Calculated effective hole mass, band gap and effective electron mass of crystals of four elements

This table gives calculated values of effective hole mass, band gap and effective electron mass for 19 crystals of four elements. The calculations were done with WC in Quantum ESPRESSO. Before these calculations, the crystal structures were relaxed with a different method, PBE. The mean atomic mass is fixed by the formula alone, so it does not depend on the calculations.

```
crystal       structure  hole mass (mₑ)  band gap (eV)  mean atomic mass (u)  electron mass (mₑ)
MgTi2GeO6            R3           6.843           1.72                  28.9               2.375
NaLiNb2O6            R3           2.845           3.22                  31.2               1.455
HfSi2SnO8         I-4m2           2.351           2.51                  40.1               0.407
SiGeSn2O8          Cmm2           1.524           1.06                  38.8               0.206
CsLiBrCl            R3m           1.421           4.11                  63.8               0.399
Ba2HfTiO6          Amm2           1.388           2.82                  59.7               0.775
Ba2ZrTiO6          Amm2           1.381           2.76                  51.0               0.704
Ba2TiPbO6          Amm2           1.297           0.51                  62.6               0.798
Y2Al3BN6           P3m1           0.907           1.14                  29.5               0.244
MnHgPb2O4        P4/mmm           0.880           0.31                  91.7               0.444
HfGePb2N4            Cm           0.832           1.77                  90.2               0.528
KZr2BiO6           C2/m           0.707           3.00                  52.7               1.305
KHf2BiO6           C2/m           0.703           3.04                  70.1               1.367
Mg2Zn3CdO6         P31m           0.603           1.11                  37.8               0.197
Bi2Sb2Te3Se3         Cm           0.427           0.60                 128.1               0.133
MgZn3Cd2O6         P31m           0.364           0.55                  45.1               0.120
MgCd3Se2S2         Cmm2           0.314           1.01                  72.9               0.115
AlGa2AsP2          P3m1           0.164           1.07                  50.5               0.092
AlIn2AsP2          P3m1           0.106           0.40                  65.6               0.045
```

As a rule, crystals with a larger effective hole mass also have a larger effective electron mass, though there are exceptions. Compared with KHf2BiO6, SiGeSn2O8 has the larger effective hole mass (1.524 mₑ against 0.703 mₑ), yet its effective electron mass of 0.206 mₑ is smaller than the 1.367 mₑ of KHf2BiO6. The 3 crystals that contain germanium have a mean effective hole mass of 3.066 mₑ, while the rest have a mean of 0.991 mₑ. These results do not show whether each crystal can be made in practice, and some of them are known only on paper.